Calculated mean nearest-neighbour distance and minimum optical phonon frequency for crystals of space group C2/m

The mean nearest-neighbour distance and minimum optical phonon frequency shown for the following 12 crystals of space group C2/m were obtained by calculation, with r2SCAN as the method and the unnamed code as the code. Unlike the other columns, the mean atomic mass is taken from the formula, not calculated.

```
crystal	mean nearest-neighbour distance (Å)	mean atomic mass (u)	min. optical phonon at Γ (cm⁻¹)
HfMoO5	1.868	50.63	47
YScN2	2.295	40.47	115
Sc4GaN5	2.205	31.96	113
Sc3AlN4	2.164	27.23	192
Sc4In3N7	2.238	44.45	139
Sc2Ga2InN5	2.155	41.42	36
BaSnP2O8	1.677	37.16	55
SnPb3Se4	3.046	132.02	-27
YSc4N5	2.229	33.88	179
Na2HfZnO4	2.171	44.23	108
MgZnO2	2.108	30.42	130
In2Se3	2.621	93.31	-50
```

At 192 cm⁻¹, the minimum optical phonon frequency of Sc3AlN4 is the highest in the set. At the other end is In2Se3, with -50 cm⁻¹. On the whole, the mean atomic mass and the minimum optical phonon frequency move in opposite directions: a higher mean atomic mass mostly goes with a lower minimum optical phonon frequency. Compare Sc4In3N7 with BaSnP2O8: the mean atomic mass is 44.45 u for Sc4In3N7 and 37.16 u for BaSnP2O8, so Sc4In3N7 has the higher mean atomic mass. Its minimum optical phonon frequency, however, is higher, 139 cm⁻¹ against 55 cm⁻¹. The 6 crystals that contain scandium have a mean minimum optical phonon frequency of 129 cm⁻¹, while the others have a mean of 44 cm⁻¹. A negative entry among these phonon frequencies marks an imaginary frequency. Where one appears, the structure is not stable in the form shown.